Computed minimum direct gaps for crystals with the fluorite structure that contain fluorine

For 6 crystals with the fluorite structure that contain fluorine, the minimum direct gaps come from calculations with HSE06+SOC in the unnamed plane-wave code. The table collects them. The structures used here were relaxed with PBE before these calculations were made. The mean atomic mass is not a result of the calculations. It follows from the formula.

```
crystal  mean atomic mass (u)  minimum direct gap (eV)
ZnF2                    34.46                    6.535
SrF2                    41.87                    8.870
CdF2                    50.14                    5.572
BaF2                    58.44                    8.633
HgF2                    79.53                    2.496
PbF2                    81.73                    5.505
```

Of all crystals in the table, SrF2 has the largest minimum direct gap and HgF2 the smallest. The minimum direct gap and the mean atomic mass tend to move in opposite directions. A larger minimum direct gap usually comes with a lower mean atomic mass. An exception to the trend: SrF2 has a larger minimum direct gap than ZnF2 (8.870 eV against 6.535 eV), but a higher mean atomic mass (41.87 u against 34.46 u).